C-axis Drude plasma energy, Poisson's ratio, product of resistivity and mean free path and basal-plane thermal expansion coefficient at 300 K for a set of crystals of space group P-6m2

The table lists the c-axis Drude plasma energy, Poisson's ratio, product of resistivity and mean free path and basal-plane thermal expansion coefficient at 300 K of 10 crystals of space group P-6m2, calculated with PBEsol in VASP.

| crystal | c-axis Drude plasma energy (eV) | Poisson's ratio | resistivity × mean free path (×10⁻¹⁶ Ω m²) | basal-plane thermal expansion coefficient at 300 K (×10⁻⁶/K) |
|---|---|---|---|---|
| NiCu3 | 5.7 | 0.3367 | 7.2 | 12.52 |
| NiIrRu2 | 6.2 | 0.2994 | 5.7 | 6.28 |
| ZrTiN2 | 5.9 | 0.2670 | 14.2 | 5.78 |
| TiMoN2 | 1.4 | 0.2205 | 25.8 | 5.24 |
| NbVN2 | 3.4 | 0.2180 | 18.1 | 4.95 |
| TiWN2 | 1.3 | 0.2111 | 34.5 | 4.70 |
| VWN2 | 5.7 | 0.2354 | 8.1 | 4.84 |
| Au2SnBi | 6.5 | 0.3913 | 10.9 | 15.60 |
| Ta2MoN3 | 3.2 | 0.2621 | 12.2 | 4.18 |
| ZrHfN2 | 7.1 | 0.2499 | 13.3 | 5.39 |

Crystals with a larger basal-plane thermal expansion coefficient at 300 K mostly have a higher Poisson's ratio as well. Compare TiMoN2 with Ta2MoN3: the basal-plane thermal expansion coefficient at 300 K is 5.24 ×10⁻⁶/K and 4.18 ×10⁻⁶/K, so TiMoN2 has the larger basal-plane thermal expansion coefficient at 300 K. The Poisson's ratio of TiMoN2 (0.2205) is nevertheless lower than that of Ta2MoN3 (0.2621). In the table, Au2SnBi has the largest basal-plane thermal expansion coefficient at 300 K, at 15.60 ×10⁻⁶/K, and Ta2MoN3 has the smallest basal-plane thermal expansion coefficient at 300 K, at 4.18 ×10⁻⁶/K.